Here are 9 crystals that contain oxygen. The band gap, volume per atom and formation energy in each row come from PBEsol calculations run in VASP.

| crystal | band gap (eV) | volume per atom (Å³) | formation energy (eV/atom) |
|---|---|---|---|
| Sc2WN2O2 (P-6m2) | 0.00 | 12.011 | -1.84 |
| RbTiAgO3 (C2/c) | 1.79 | 16.117 | -2.02 |
| ScGa2InO6 (P1) | 2.14 | 12.010 | -2.20 |
| TiSiGeSnO8 (Imm2) | 1.81 | 9.945 | -2.31 |
| MgWO4 (P2/c) | 3.31 | 10.952 | -2.52 |
| Ca2ZnWO6 (I4/m) | 2.96 | 11.685 | -2.52 |
| CaLa2SnO6 (P2_1/c) | 4.07 | 14.157 | -2.97 |
| Mg2HfSiO6 (Cc) | 4.55 | 11.130 | -3.03 |
| HfSiO4 (P-42_1m) | 3.06 | 10.008 | -3.08 |

The band gap ranges from 0.00 eV for Sc2WN2O2 up to 4.55 eV for Mg2HfSiO6. Crystals with a larger band gap mostly have a lower formation energy. HfSiO4 and CaLa2SnO6 are one counterexample. The band gap of CaLa2SnO6 (4.07 eV) is larger than that of HfSiO4 (3.06 eV), but the formation energy of CaLa2SnO6 (-2.97 eV/atom) is higher than that of HfSiO4 (-3.08 eV/atom).